Take 8 crystals that contain cadmium. Their mean nearest-neighbour distance, band gap and density were worked out with r2SCAN in VASP, and that is what the table shows.

\begin{tabular}{lrrr}
\hline
crystal & mean nearest-neighbour distance (Å) & band gap (eV) & density (g/cm³) \\
\hline
CdSnTeS (P4/mmm) & 2.8788 & 0.00 & 6.1 \\
CdSnAs2 (R-3m) & 2.8278 & 0.00 & 6.9 \\
Li2MgCd (P6\_3/mmc) & 2.7674 & 0.00 & 2.9 \\
Cd2Ge2TeS3 (Pmmm) & 2.7461 & 0.00 & 5.6 \\
Cd3Te2S (I-4m2) & 2.7098 & 1.00 & 5.5 \\
Cd2AsI (R3m) & 2.6791 & 0.16 & 5.2 \\
CdCu2SiTe4 (I-42m) & 2.5958 & 0.74 & 5.8 \\
MgZn3Cd4O8 (P1) & 2.0272 & 0.66 & 5.9 \\
\hline
\end{tabular}

If you sort by band gap, the mean nearest-neighbour distances tend to drop as you go, so a larger band gap mostly goes with a smaller mean nearest-neighbour distance. The tendency does not hold for every pair. Cd3Te2S has the larger band gap (1.00 eV against 0.66 eV for MgZn3Cd4O8), yet its mean nearest-neighbour distance of 2.7098 Å is larger than that of MgZn3Cd4O8, at 2.0272 Å.

Whether all of these crystals can be made is not something this kind of calculation shows, and some of them exist only on paper.